The table below lists the density and formation energy of 17 crystals that contain copper, all calculated with AM05 in VASP.

<table>
<tr><th>crystal</th><th>density (g/cm³)</th><th>formation energy (eV/atom)</th></tr>
<tr><td>CuPt7 (Fm-3m)</td><td>20.463</td><td>−0.0756</td></tr>
<tr><td>CuPt3 (Pmmm)</td><td>19.031</td><td>−0.0538</td></tr>
<tr><td>AlCuAu2 (I-4m2)</td><td>13.539</td><td>−0.2848</td></tr>
<tr><td>CuRh3 (Pmmm)</td><td>11.932</td><td>0.0613</td></tr>
<tr><td>AlCuPt (P3m1)</td><td>11.464</td><td>−0.3398</td></tr>
<tr><td>Cu7Au (Fm-3m)</td><td>10.958</td><td>−0.0043</td></tr>
<tr><td>CuAg (CsCl type)</td><td>10.145</td><td>0.1099</td></tr>
<tr><td>In4Cu7Au (P-3m1)</td><td>10.103</td><td>0.0263</td></tr>
<tr><td>In4Cu7Pd (P-3m1)</td><td>9.491</td><td>−0.0479</td></tr>
<tr><td>In4CoCu7 (P-3m1)</td><td>9.335</td><td>0.0648</td></tr>
<tr><td>In2Cu (I4/mcm)</td><td>8.473</td><td>−0.0233</td></tr>
<tr><td>InCuSn (I4mm)</td><td>8.162</td><td>0.0826</td></tr>
<tr><td>BeCu3Te4 (P-43m)</td><td>6.183</td><td>−0.0541</td></tr>
<tr><td>Al3CoNiCu (Amm2)</td><td>6.085</td><td>−0.5130</td></tr>
<tr><td>ZnCdCu4Ge2Se8 (Amm2)</td><td>5.628</td><td>−0.3261</td></tr>
<tr><td>LiYCu2P2 (P-3m1)</td><td>5.449</td><td>−0.8371</td></tr>
<tr><td>Al3Cu (I4/mmm)</td><td>4.065</td><td>−0.0362</td></tr>
</table>

Knowing the formation energy of a crystal here tells us little about its density. Although CuPt3 and BeCu3Te4 share almost the same formation energy, −0.0538 eV/atom and −0.0541 eV/atom, the density of CuPt3 is 19.031 g/cm³ and that of BeCu3Te4 is 6.183 g/cm³.